Here we have 13 crystals that contain phosphorus, and for each of them the elastic constant C12, volume per atom and Young's modulus as calculated with PET-OMAD-S. The calculations were run in UPET.

```
crystal    structure  C12 (GPa)  volume per atom (Å³)  Young's modulus (GPa)
VWPC             R3m        127                11.855                    215
NiP2            Pa-3         90                13.129                    215
Ga2InP3         P3m1         46                21.856                     94
CsSn2PCl6     P4/mmm          5                30.388                     23
AlGa2InP4      P-42m         58                21.443                     98
In4AsP3        I-42m         49                26.080                     78
Ga4SbAs2P      P-42m         44                23.384                     93
Ga5As2PN2        R3m         68                17.317                    105
TaNb2P3       I4/mmm        198                16.020                    135
ZnSnP2         I-42d         54                22.279                     92
AlGa3P4          R3m         50                20.197                    112
LaNi2P2       I4/mmm         84                14.923                    170
BaIr2P2       I4/mmm         93                19.450                    141
```

The elastic constant C12 spans from 5 GPa for CsSn2PCl6 up to 198 GPa for TaNb2P3. If we compare the volume per atom with the elastic constant C12, the one generally rises as the other falls, though not in every case. One exception is TaNb2P3 compared with NiP2. Although the volume per atom of TaNb2P3 is larger, at 16.020 Å³ against 13.129 Å³, its elastic constant C12 of 198 GPa is higher than the 90 GPa of NiP2. BaIr2P2 and LaNi2P2 also fail to follow the pattern. The values 19.450 Å³ and 14.923 Å³ give BaIr2P2 the larger volume per atom, but BaIr2P2 reaches an elastic constant C12 of 93 GPa, which is higher than the 84 GPa of LaNi2P2.